Below are net spin moment per atom, formation energy and volume per atom for 10 crystals that contain cobalt. All numbers come from our own PBEsol calculations in VASP.

```
crystal              net moment per atom (μB)  formation energy (eV/atom)  volume per atom (Å³)
Co3Ru2Mo (P3m1)                          0.51                       0.171                12.250
CoCu3 (P-6m2)                            0.37                       0.085                11.102
AlCoAu (P3m1)                            0.29                      -0.057                13.971
Co3Sn2TeSe (R3m)                         0.09                      -0.146                16.930
TaVCo6 (Cmmm)                            0.51                      -0.152                11.204
Ti2Al5Co (P4/mmm)                        0.11                      -0.427                14.531
LaCoAuGe2 (I-4m2)                        0.27                      -0.554                18.498
Al4CoNiPd2 (I4mm)                        0.06                      -0.715                12.897
Al4CoNiIr2 (P4/mmm)                      0.04                      -0.772                12.616
Ca3TiCoO6 (R-3c)                         0.27                      -2.689                11.674
```

Among these crystals, 4 contain aluminium. Their net spin moment per atom averages 0.12 μB, while the rest average 0.34 μB. The formation energy and the net spin moment per atom tend to rise together here: a higher formation energy usually comes with a larger net spin moment per atom. Co3Sn2TeSe and LaCoAuGe2 do not fit the tendency. With the higher formation energy (-0.146 eV/atom against -0.554 eV/atom), Co3Sn2TeSe still has the smaller net spin moment per atom (0.09 μB against 0.27 μB). The comparison of AlCoAu with TaVCo6 yields a further exception. Here AlCoAu shows the higher formation energy, -0.057 eV/atom against -0.152 eV/atom for TaVCo6, and still its net spin moment per atom is smaller, namely 0.29 μB rather than 0.51 μB.